This table reports calculated minimum direct gap and minimum optical phonon frequency for 9 crystals of space group R3m. The calculations were made with PBEsol in Quantum ESPRESSO.

```
crystal   minimum direct gap (eV)  min. optical phonon at Γ (cm⁻¹)
InAsO3                       3.03                            117.9
CuCSN                        2.39                            129.0
ScInO3                       2.31                            110.3
Zn2SeS                       1.42                             60.2
ZrGeC2                       1.11                             96.9
InAlSb2                      0.40                             37.6
GeSnTeSe                     0.23                             70.7
MgHgTe2                      0.23                             25.8
AlHgAsSe                     0.19                             32.2
```

At 3.03 eV, the minimum direct gap of InAsO3 is the largest in the set. The smallest minimum direct gap belongs to AlHgAsSe, with 0.19 eV. As a tendency, the minimum optical phonon frequency and the minimum direct gap rise together: the crystals whose minimum optical phonon frequency is higher are mostly those whose minimum direct gap is larger. The tendency does not hold for GeSnTeSe and InAlSb2. The minimum optical phonon frequency is 70.7 cm⁻¹ for GeSnTeSe and 37.6 cm⁻¹ for InAlSb2, so it is higher for GeSnTeSe, whereas the minimum direct gap of GeSnTeSe (0.23 eV) is smaller than that of InAlSb2 (0.40 eV). The 3 crystals that contain indium have a mean minimum direct gap of 1.91 eV, and the others one of 0.93 eV.